Calculated minimum direct gap, density and lattice parameter a of crystals of space group P6_3mc that contain arsenic

Consider 6 crystals of space group P6_3mc that contain arsenic. For each of them, minimum direct gap, density and lattice parameter a were calculated with LDA, using CP2K 2026.2, and the results are collected in the table.

```
crystal,minimum direct gap (eV),density (g/cm³),a (Å)
CsSnAs,0.5,5.4,4.16
RbSnAs,0.4,4.9,4.10
KSnAs,0.5,4.4,4.06
CaInAsO,0.8,5.0,3.99
CaGaAsO,1.7,4.6,3.86
CaAlAsO,2.5,3.7,3.85
```

Lattice parameter a and minimum direct gap tend to move in opposite directions here, a larger lattice parameter a mostly coming with a smaller minimum direct gap. CsSnAs runs against this trend. Its lattice parameter a is larger than that of RbSnAs (4.16 Å against 4.10 Å), yet its minimum direct gap is larger (0.5 eV against 0.4 eV). Of all entries, CsSnAs shows the largest lattice parameter a (4.16 Å), while CaAlAsO shows the smallest (3.85 Å).